**Crystals that contain manganese, calculated density and degree of spin polarisation near the Fermi level**

The table lists density and degree of spin polarisation near the Fermi level for 7 crystals that contain manganese, calculated with r2SCAN in GPAW.

```
crystal,structure,density (g/cm³),degree of spin polarisation (%)
MnFePt6,P4/mmm,17.8,6.3
MnPtBi,P4_2/mmc,11.4,7.6
MnPtSb,P4_2/mmc,10.0,11.1
MnPtAs,P4_2/mmc,9.8,4.3
MnFeSb,P-62m,7.9,30.6
MnCo2Se4,C2/m,6.4,98.3
MnS,rock salt,4.0,28.4
```

The density and the degree of spin polarisation near the Fermi level largely run against each other: a higher density usually comes with a lower degree of spin polarisation near the Fermi level. Against this tendency, MnPtBi has a higher density than MnPtAs (11.4 g/cm³ against 9.8 g/cm³) and still a higher degree of spin polarisation near the Fermi level (7.6 % against 4.3 %). The series MnPtAs 4.3 %, MnPtSb 11.1 %, MnPtBi 7.6 % varies one element down a group, and the degree of spin polarisation near the Fermi level rises at some steps and falls at others. The mean degree of spin polarisation near the Fermi level is 7.3 % for the 4 crystals that contain platinum and 52.4 % for the remainder.